## Films with (11-20) faces that contain tellurium, calculated ionisation energy and minimum direct gap

This table holds calculated ionisation energy and minimum direct gap for 9 films with (11-20) faces that contain tellurium. The method was HSE06, and the program was VASP. The input structures had been relaxed with r2SCAN first.

```
crystal            crystal structure                    film  ionisation energy (eV)  minimum direct gap (eV)
Cd2HgTe2Se(11-20)               P3m1                   6.8 Å                   5.776                     1.82
Mg2Cd3Te5(11-20)                 R3m                   4.6 Å                   6.125                     3.06
HgCdTe2(11-20)                   R3m                   4.7 Å                   5.658                     2.28
ZnCd4Te4Se(11-20)                R3m                   8.9 Å                   5.873                     2.20
MgZnCd3Te5(11-20)                R3m                   6.8 Å                   5.851                     2.46
Mg2TeSe(11-20)                     –  8 Å, Te at the surface                   6.632                     3.58
MgTe(11-20)                 wurtzite                   9.2 Å                   6.454                     3.50
ZnHg4Te5(11-20)                  R3m                   6.8 Å                   5.426                     1.52
Cd2TeS(11-20)                    R3m                   6.5 Å                   6.039                     2.36
```

Of all entries, Mg2TeSe(11-20) shows the largest minimum direct gap, 3.58 eV. At the other end is ZnHg4Te5(11-20), with 1.52 eV. In most cases, where the ionisation energy is higher, the minimum direct gap is larger.

Cd2HgTe2Se(11-20) goes against this. Its ionisation energy is higher than that of HgCdTe2(11-20) (5.776 eV against 5.658 eV). Yet its minimum direct gap is smaller (1.82 eV against 2.28 eV). Mean minimum direct gap: 3.15 eV for the 4 crystals that contain magnesium, 2.04 eV for the others.